## Calculated linear thermal expansion coefficient at 300 K, Grüneisen parameter and transverse speed of sound for crystals that contain silicon

Using VASP with r2SCAN, the linear thermal expansion coefficient at 300 K, Grüneisen parameter and transverse speed of sound were calculated for 9 crystals that contain silicon. The table below shows what came out.

```
crystal                linear thermal expansion at 300 K (×10⁻⁶/K)  Grüneisen parameter at 300 K  transverse speed of sound (km/s)
MgSiAsP (I2_12_12_1)                                             4                          0.51                             3.442
Si3Pb (Fmm2)                                                     4                          0.51                             2.714
Si7Ge (Amm2)                                                     3                          0.54                             4.983
Si7Sn (Amm2)                                                     3                          0.54                             4.464
BaSi2 (P4_332)                                                  11                          1.31                             3.035
NiIrSi4 (P4/mmm)                                                 8                          1.73                             2.799
Ni2SiGe3 (Pn-3m)                                                12                          1.84                             2.594
WSi2 (P6_222)                                                    7                          1.86                             4.073
PtRhSi (half-Heusler)                                            7                          1.93                             2.640
```

In this table, a higher transverse speed of sound mostly comes with a smaller linear thermal expansion coefficient at 300 K. We should read this as a tendency, since not every pair of crystals follows it. We can see an exception when we compare BaSi2 with PtRhSi. BaSi2 has the higher transverse speed of sound (3.035 km/s against 2.640 km/s), and yet its linear thermal expansion coefficient at 300 K of 11 ×10⁻⁶/K is larger than the 7 ×10⁻⁶/K of PtRhSi. Of all the crystals in the table, Si7Ge has the highest transverse speed of sound, at 4.983 km/s, and Ni2SiGe3 has the lowest transverse speed of sound, at 2.594 km/s.